# Density of states near the Fermi level and mean nearest-neighbour distance of films that contain cobalt

This table gathers calculated values of the density of states near the Fermi level and mean nearest-neighbour distance for 9 films that contain cobalt. All of them come from r2SCAN calculations run in the unnamed plane-wave code.

| crystal | crystal structure | film | DOS within 0.2 eV of the Fermi level (states/eV per atom) | mean nearest-neighbour distance (Å) |
|---|---|---|---|---|
| CoIrSiGe(001) | P2_1 | 4.7 Å | 0.3 | 2.3043 |
| Al4GaCo5(110) | P4/mmm | 6.0 Å | 0.7 | 2.4135 |
| Al4CoIr2(0001) | R-3m | 6.6 Å | 0.5 | 2.4685 |
| LaCo2Ge(11-20) | R-3m | 4.0 Å | 0.9 | 2.2894 |
| CoNiGe2(010) | Pmn2_1 | 16.0 Å | 0.6 | 2.3260 |
| Co3Ni5Ru2Si20(11-20) | – | 9 Å, Ru at the surface | 0.4 | 2.3001 |
| AlCo(110) | CsCl type | 12.0 Å | 0.4 | 2.4136 |
| Co2Ir7Ru5Si14(110) | – | 15 Å, Co at the surface | 0.5 | 2.4386 |
| Al2CoNi(110) | P4/mmm | 7.9 Å | 0.6 | 2.4167 |

The density of states near the Fermi level gives little indication of the mean nearest-neighbour distance here, since the two do not follow each other in any clear way. Of the crystals in the table, Al4CoIr2(0001) has the largest mean nearest-neighbour distance, at 2.4685 Å, and LaCo2Ge(11-20) the smallest mean nearest-neighbour distance, at 2.2894 Å.